**Elastic constant C11 and basal-plane lattice thermal conductivity at 300 K of crystals that contain nitrogen**

The following table covers 10 crystals that contain nitrogen and gives their elastic constant C11 and basal-plane lattice thermal conductivity at 300 K as calculated with PBEsol in Quantum ESPRESSO.

```json
[
  {"crystal": "YInN2", "structure": "I4_1/amd", "C11 (GPa)": 271.38, "basal-plane lattice thermal conductivity at 300 K (W/(m K))": 8.34},
  {"crystal": "ScAlInN3", "structure": "P3m1", "C11 (GPa)": 407.57, "basal-plane lattice thermal conductivity at 300 K (W/(m K))": 9.99},
  {"crystal": "ZnSiN2", "structure": "R-3m", "C11 (GPa)": 547.77, "basal-plane lattice thermal conductivity at 300 K (W/(m K))": 15.98},
  {"crystal": "NaPN2", "structure": "I-42d", "C11 (GPa)": 290.78, "basal-plane lattice thermal conductivity at 300 K (W/(m K))": 16.53},
  {"crystal": "Mg3BN3", "structure": "P4/mmm", "C11 (GPa)": 277.40, "basal-plane lattice thermal conductivity at 300 K (W/(m K))": 18.10},
  {"crystal": "MgGeN2", "structure": "I-42d", "C11 (GPa)": 243.70, "basal-plane lattice thermal conductivity at 300 K (W/(m K))": 58.04},
  {"crystal": "ScAlN2", "structure": "R3m", "C11 (GPa)": 276.98, "basal-plane lattice thermal conductivity at 300 K (W/(m K))": 87.84},
  {"crystal": "InAlN2", "structure": "R3m", "C11 (GPa)": 278.03, "basal-plane lattice thermal conductivity at 300 K (W/(m K))": 88.70},
  {"crystal": "GaAlN2", "structure": "I-42d", "C11 (GPa)": 278.76, "basal-plane lattice thermal conductivity at 300 K (W/(m K))": 94.28},
  {"crystal": "Al2InN3", "structure": "I-4m2", "C11 (GPa)": 329.78, "basal-plane lattice thermal conductivity at 300 K (W/(m K))": 111.83}
]
```

The basal-plane lattice thermal conductivity at 300 K gives no useful indication of the elastic constant C11 here.